Effective hole mass and minimum direct gap of crystals that contain chlorine

The table lists the effective hole mass and minimum direct gap of 6 crystals that contain chlorine, as calculated with AM05 in VASP 6.6.1. All structures had been relaxed with PBEsol before the values were calculated. Values of the mean atomic mass derive from the formula rather than from the calculations.

```
crystal      structure  hole mass (mₑ)  mean atomic mass (u)  minimum direct gap (eV)
Cs2Ge2BrCl5       Cmmm            0.06                    67                      0.5
Cs2Sn2BrCl5       Cmmm            0.06                    76                      0.5
Mg2Ge2N3Cl3         R3            1.37                    34                      1.9
SrClF           P4/nmm            1.47                    47                      5.8
BaClF           P4/nmm            1.48                    64                      5.4
CaH12Cl2O6        P321            1.80                    10                      5.2
```

Crystals with a larger effective hole mass tend to have a larger minimum direct gap as well. An exception is CaH12Cl2O6: its effective hole mass is larger than that of SrClF (1.80 mₑ against 1.47 mₑ), yet its minimum direct gap is smaller (5.2 eV against 5.8 eV).